Calculated maximum gap near the Fermi level and maximum atomic spin moment of point defects in crystals that contain nitrogen

Listed below are the maximum gap near the Fermi level and maximum atomic spin moment of 11 point defects in crystals that contain nitrogen. All values were obtained from r2SCAN+D4 calculations in the unnamed plane-wave code. The structures used in these calculations had previously been relaxed with r2SCAN.

| crystal | crystal structure | defect | max. gap near the Fermi level (eV) | max. spin moment of an atom (μB) |
|---|---|---|---|---|
| NaCNO | R3m | Na vacancy, cell of 51 atoms | 5.1 | 0.04 |
| Li2PNO2 | Cmc2_1 | 12.5% C | 4.0 | 0.37 |
| GaAl3N4 | Pm | Cd-doped, cell of 32 atoms | 3.2 | 0.40 |
| AlN | wurtzite | N interstitial, cell of 49 atoms | 2.4 | 0.30 |
| AlGa2N3 | Cm | N vacancy (site 6 of 6), cell of 35 atoms | 2.3 | 0.07 |
| LiNO3 | R-3c | N interstitial, cell of 31 atoms | 1.4 | 0.19 |
| Al2Ga3InN6 | Cm | C-doped, cell of 36 atoms | 1.3 | 0.35 |
| GaN | zinc blende | Ga vacancy, cell of 31 atoms | 1.2 | 0.50 |
| Al2InN3 | Cm | far pair of C dopants, cell of 36 atoms | 1.0 | 0.39 |
| Ba2ZnAsN | P2_1/m | N interstitial, cell of 31 atoms | 0.6 | 0.22 |
| InAlN2 | I-42d | In vacancy, cell of 31 atoms | 0.4 | 0.18 |

The largest maximum gap near the Fermi level in the table is found for the Na vacancy in NaCNO, with 5.1 eV. The smallest maximum gap near the Fermi level is that of the In vacancy in InAlN2, with 0.4 eV. Within this table, the maximum atomic spin moment cannot be inferred from the maximum gap near the Fermi level. The two show no clear trend. A mean maximum gap near the Fermi level of 3.5 eV is found for the 3 crystals that contain oxygen, and one of 1.6 eV for the rest.